The table lists the minimum optical phonon frequency, bulk modulus, formation energy and elastic constant C33 of 9 crystals that contain germanium. All values were calculated with PET-MAD-S 1.6 in UPET 0.3.1.

```
crystal,structure,min. optical phonon at Γ (cm⁻¹),bulk modulus (GPa),formation energy (eV/atom),C33 (GPa)
Sc2GeS,R-3m,190.69,80.3,-1.522,127.6
Ge3N4,P31c,116.69,179.8,-0.191,339.7
ZnGeAsP,R3m,73.40,65.1,-0.232,121.8
Zr4CdGeC2,P-6m2,60.95,118.0,-0.805,217.0
MgCu2GeTe4,I-4,53.76,48.4,-0.343,63.5
Si4Ge2SnC3,R3m,51.79,121.9,0.312,266.4
Ge9C,R3m,48.63,73.9,0.271,165.6
GePb3,P-4m2,25.02,37.5,0.217,50.7
GeSnS2,P4/mmm,-166.45,55.9,-0.265,137.9
```

The elastic constant C33 and the bulk modulus tend to rise together. There may be exceptions. Compare Ge9C with Sc2GeS. Ge9C has an elastic constant C33 of 165.6 GPa, Sc2GeS one of 127.6 GPa. Still, Ge9C has a lower bulk modulus, with 73.9 GPa against 80.3 GPa. Ge3N4 has the highest elastic constant C33, with 339.7 GPa. GePb3 has the lowest, with 50.7 GPa. Check the phonon table for negative frequencies. Each one stands for an imaginary frequency. Their presence means that this form of the structure is not stable.